### Calculated maximum zone-centre phonon frequency without LO shift and mean nearest-neighbour distance of crystals of space group P2/m

Calculations with MACE-MPA-0 in MACE 0.3.16 were carried out for 9 crystals of space group P2/m, and the resulting maximum zone-centre phonon frequency without LO shift and mean nearest-neighbour distance are collected below.

| crystal | max. phonon at Γ, no LO shift (cm⁻¹) | mean nearest-neighbour distance (Å) |
|---|---|---|
| TaNbSe5 | 230.3 | 2.465 |
| NiPtRu2 | 188.5 | 2.676 |
| NiAu2Pt | 187.9 | 2.756 |
| Ni5Pt | 268.0 | 2.500 |
| KLaZrTiO6 | 758.5 | 2.131 |
| Cu3AuSn4 | 205.4 | 2.663 |
| WMo7 | 235.8 | 2.729 |
| MgCoPt2O4 | 490.8 | 1.950 |
| AlInCu2O4 | 655.1 | 1.910 |

Crystals with a larger mean nearest-neighbour distance tend to have a lower maximum zone-centre phonon frequency without LO shift, though not without exceptions. One departure from this is found for WMo7 compared with Cu3AuSn4. The mean nearest-neighbour distance is larger for WMo7 (2.729 Å against 2.663 Å), but the maximum zone-centre phonon frequency without LO shift is higher (235.8 cm⁻¹ against 205.4 cm⁻¹).